With PBEsol in the unnamed plane-wave code, the Young's modulus and mean nearest-neighbour distance were calculated for 12 crystals that contain gold. The table collects the results. Unlike the other columns, the mean atomic mass was not calculated but taken from the formula.

| crystal | structure | mean atomic mass (u) | Young's modulus (GPa) | mean nearest-neighbour distance (Å) |
|---|---|---|---|---|
| Ti3Au | Cu3Au type | 85.1 | 77.0 | 2.842 |
| Ta8Au | I4/mmm | 182.7 | 201.9 | 2.818 |
| Rb2CuAuO2 | C2/m | 77.2 | 20.2 | 2.183 |
| In2Au2Sn | P-3m1 | 148.5 | 26.9 | 2.815 |
| InAuPd2 | P-3m1 | 131.2 | 90.4 | 2.740 |
| In7Au4Sb | P-43m | 142.8 | 50.1 | 2.837 |
| InAg2Au | P-6m2 | 131.9 | 73.0 | 2.870 |
| InAuPdGe | P3m1 | 122.7 | 37.3 | 2.634 |
| Cs2CuAuO2 | C2/m | 93.1 | 16.7 | 2.239 |
| Cs4AgAu3O4 | Fmm2 | 107.9 | 25.8 | 2.327 |
| Rb2Au2IBr5 | P1 | 109.1 | 13.3 | 2.689 |
| Li4CuAuSb2 | R3m | 66.5 | 73.8 | 2.715 |

As a tendency, Young's modulus and mean nearest-neighbour distance rise together. Entries with a higher Young's modulus generally show a larger mean nearest-neighbour distance. For Ta8Au and InAg2Au the tendency is reversed: Young's modulus 201.9 GPa against 73.0 GPa, mean nearest-neighbour distance 2.818 Å against 2.870 Å, so Ta8Au has the higher Young's modulus but the smaller mean nearest-neighbour distance. The highest Young's modulus in the table belongs to Ta8Au, at 201.9 GPa, and the lowest to Rb2Au2IBr5, at 13.3 GPa. A mean Young's modulus of 20.9 GPa is found for the 3 crystals that contain oxygen, and one of 71.5 GPa for all others.